The table we put together listed the mean nearest-neighbour distance and minimum direct gap of 8 films with (10-10) faces that contain selenium, all calculated with PBEsol in VASP.

| crystal | crystal structure | film | mean nearest-neighbour distance (Å) | minimum direct gap (eV) |
|---|---|---|---|---|
| MgSe(10-10) | wurtzite | 3.7 Å | 2.493 | 3.154 |
| Pb3Te2Se(10-10) | P-3m1 | 7.8 Å | 2.960 | 0.633 |
| Al5InSeC3S2(10-10) | – | 10 Å, In at the surface | 2.048 | 0.940 |
| ScAl5SeC3S2(10-10) | – | 10 Å, Sc at the surface | 2.036 | 1.582 |
| Zn3Te2Se(10-10) | – | 11 Å, Se at the surface | 2.501 | 1.510 |
| HgSe(10-10) | wurtzite | 3.8 Å | 2.584 | 0.840 |
| Mg6Te5Se(10-10) | P-3m1 | 3.6 Å | 2.655 | 0.413 |
| CdSe(10-10) | wurtzite | 7.5 Å | 2.572 | 1.319 |

We saw minimum direct gap run against mean nearest-neighbour distance in the main, so that a larger mean nearest-neighbour distance usually went with a smaller minimum direct gap. One exception was Zn3Te2Se(10-10) against Al5InSeC3S2(10-10). Zn3Te2Se(10-10) had the larger mean nearest-neighbour distance (2.501 Å against 2.048 Å), yet its minimum direct gap was larger, 1.510 eV against 0.940 eV. The mean nearest-neighbour distance alone did not settle the minimum direct gap. MgSe(10-10) at 2.493 Å and Zn3Te2Se(10-10) at 2.501 Å were close in mean nearest-neighbour distance, yet their minimum direct gaps were 3.154 eV and 1.510 eV.